The table covers 8 crystals that contain boron. Their band gap and c/a ratio were obtained from calculations with PBEsol in the unnamed code.

```
crystal	structure	band gap (eV)	c/a
Fe2B	I4/mcm	0.0	0.83
TiB2	P6/mmm	0.0	1.06
AlB2	P6/mmm	0.0	1.09
BAs	wurtzite	1.0	1.66
YB2C2	P4_2/mmc	0.0	1.87
B6As	R-3m	2.6	1.93
B4C	R-3m	1.5	2.15
BN	P6_422	3.6	2.23
```

Where the c/a ratio is larger, the band gap is usually larger too. The trend does not hold for YB2C2 compared with BAs. With a c/a ratio of 1.87 against 1.66, YB2C2 still has the smaller band gap, 0.0 eV against 1.0 eV.